### Results: entropies at 298 K of crystals of three elements

For 10 crystals of three elements, we calculated the entropies at 298 K with PET-OMAD-S in UPET, and the results are collected below. The mean atomic mass depends only on the formula, so it is not an outcome of the calculations.

| crystal | entropy at 298 K (J/(K·mol of atoms)) | mean atomic mass (u) |
|---|---|---|
| Y2ZnHg (Heusler) | 46.02 | 110.95 |
| Mg4GePb (P4/mmm) | 34.37 | 62.84 |
| TiAlCu2 (Heusler) | 31.07 | 50.49 |
| PtIrSi (half-Heusler) | 29.76 | 138.46 |
| Al3As2N (Cmc2_1) | 22.52 | 40.80 |
| WMoSi4 (P4/mmm) | 21.24 | 65.36 |
| ScInO3 (P6_3/mmc) | 19.85 | 41.55 |
| Ba2RuH6 (Fm-3m) | 16.93 | 42.42 |
| WGe3O8 (Immm) | 16.84 | 44.14 |
| Ti2AlB6 (R-3m) | 10.38 | 20.84 |

In this set, Ti2AlB6 has the lowest entropy at 298 K, at 10.38 J/(K·mol of atoms), and Y2ZnHg the highest entropy at 298 K, at 46.02 J/(K·mol of atoms). On the whole, crystals with a higher entropy at 298 K also have a higher mean atomic mass, though the trend is not strict. This does not hold for Al3As2N and WGe3O8. The entropy at 298 K of Al3As2N is higher (22.52 J/(K·mol of atoms) against 16.84 J/(K·mol of atoms)), but its mean atomic mass of 40.80 u is lower than the 44.14 u of WGe3O8.